# Computed volume per atom and Fermi velocity of some crystals that contain mercury

The table collects calculated volume per atom and Fermi velocity for 9 crystals that contain mercury. The method was LDA, and the program CP2K 2026.2.

| crystal | volume per atom (Å³) | mean Fermi velocity (×10⁵ m/s) |
|---|---|---|
| Ag3Hg (Cu3Au type) | 17.2 | 13.35 |
| HgSe (P6_3/mmc) | 27.0 | 3.39 |
| HgGeTeSe (P4/mmm) | 24.1 | 6.29 |
| Ti3Hg (Cu3Au type) | 16.5 | 2.33 |
| HgS (rock salt) | 19.9 | 6.24 |
| Hg2SeS (R-3m) | 21.1 | 6.11 |
| InHg (R-3m) | 23.8 | 12.76 |
| HgSe (NiAs type) | 22.8 | 5.71 |
| CuHgTeS (P3m1) | 24.2 | 4.86 |

The Fermi velocity and the volume per atom of these crystals do not appear to be related in any clear way.